**The lattice parameter a and density of crystals of space group P-4m2 that contain carbon**

What follows is a table of 6 crystals of space group P-4m2 that contain carbon, each given with its lattice parameter a and density. None of these figures was measured: they come from calculations with AM05, carried out in VASP 6.6.1.

\begin{tabular}{lrr}
\hline
crystal & a (Å) & density (g/cm³) \\
\hline
HfMoC2 & 3.387 & 8.969 \\
HfSnC2 & 3.567 & 8.371 \\
HfSiC2 & 3.285 & 7.421 \\
CaHfNi2C2 & 3.560 & 7.110 \\
Ge3C & 3.610 & 5.578 \\
MoSiC2 & 3.116 & 5.310 \\
\hline
\end{tabular}

In this table, the density and the lattice parameter a show no clear relation to each other. Of all the entries, Ge3C shows the largest lattice parameter a and MoSiC2 the smallest: 3.610 Å against 3.116 Å.